Listed here are 16 crystals of space group I4/mmm together with their longitudinal speed of sound, transverse speed of sound and elastic constant C11. All values were obtained from PBEsol calculations carried out in the unnamed plane-wave code. Calculations of this kind do not show whether all of these crystals can be made, and some of them exist only on paper.

| crystal | longitudinal speed of sound (km/s) | transverse speed of sound (km/s) | C11 (GPa) |
|---|---|---|---|
| Ti2VCN2 | 10.07 | 6.0 | 599 |
| Ti4CN2 | 9.09 | 5.2 | 460 |
| Nb2MoCN2 | 7.83 | 4.2 | 553 |
| Nb4CN2 | 7.80 | 4.4 | 629 |
| Al3Fe2 | 7.61 | 4.5 | 277 |
| Al4Co2CuRu | 6.94 | 3.9 | 320 |
| Sc2Al4FeGe2 | 6.37 | 3.6 | 177 |
| YSc2InP4 | 6.09 | 3.4 | 200 |
| V8Au | 5.95 | 2.9 | 299 |
| Nb7Ru | 5.66 | 2.7 | 288 |
| YPd2Si2 | 5.58 | 2.9 | 213 |
| Nb8Au | 5.13 | 2.3 | 263 |
| ThRu2Ge2 | 5.00 | 2.6 | 250 |
| ZrPd7As2 | 4.78 | 2.1 | 223 |
| Ta8Au | 4.25 | 2.1 | 291 |
| La2Sb | 3.74 | 2.1 | 88 |

Among these crystals, Nb4CN2 shows the highest elastic constant C11 (629 GPa), while La2Sb shows the lowest (88 GPa). As a rule, though with some exceptions, the elastic constant C11 is higher for crystals whose longitudinal speed of sound is higher. Against this tendency, the elastic constant C11 of Sc2Al4FeGe2 is lower than that of Ta8Au, 177 GPa as opposed to 291 GPa, even though Sc2Al4FeGe2 has the higher longitudinal speed of sound of the two (6.37 km/s as opposed to 4.25 km/s). The comparison of YSc2InP4 with Nb8Au also runs against the tendency. With a longitudinal speed of sound of 6.09 km/s, compared with 5.13 km/s for Nb8Au, YSc2InP4 has the higher longitudinal speed of sound of the two, but its elastic constant C11 is lower: 200 GPa against 263 GPa. The elastic constant C11 shows no steady trend in the series V8Au 299 GPa, Nb8Au 263 GPa, Ta8Au 291 GPa, in which only one element changes, moving down its group. For the 4 crystals that contain carbon, the mean elastic constant C11 comes to 560 GPa, whereas the other crystals average 241 GPa.